Results for films with (10-10) faces: work function and density of states near the Fermi level

The table lists the work function and density of states near the Fermi level of 16 films with (10-10) faces. All values come from calculations with PBE in VASP 6.6.1. The geometries rest on a prior relaxation with PBEsol, a different method from the one used for the values.

```
crystal,crystal structure,film,work function (eV),DOS within 0.2 eV of the Fermi level (states/eV per atom)
LiC6(10-10),P6/mmm,11.2 Å,5.54,0.3
TaMoN2(10-10),P-3m1,9.9 Å,4.21,0.4
PtSn(10-10),NiAs type,14.3 Å,4.28,0.4
NbC(10-10),NiAs type,8.0 Å,3.53,0.5
CdNiGeSn(10-10),–,"7 Å, Ge at the surface",4.24,0.5
TaCrC2(10-10),R-3m,5.3 Å,4.41,0.5
Li5Mg(10-10),P-62m,9.1 Å,3.00,0.6
Al2Ru(10-10),CdI2 type,19.8 Å,4.26,0.6
Ta2C(10-10),–,"11 Å, Ta at the surface",3.64,0.7
MoC(10-10),NiAs type,5.0 Å,4.51,0.7
In3Ni2(10-10),P-3m1,3.8 Å,4.19,0.9
Tc(10-10),hcp,9.4 Å,4.42,1.0
Ru(10-10),hcp,18.6 Å,4.77,1.1
NiCu(10-10),R-3m,5.7 Å,4.79,1.3
Sr(10-10),hcp,3.6 Å,2.60,1.6
Y(10-10),hcp,9.3 Å,3.34,2.0
```

The density of states near the Fermi level and the work function show no clear relation in this table. No crystal here exceeds LiC6(10-10) in work function (5.54 eV), and none falls below Sr(10-10) (2.60 eV).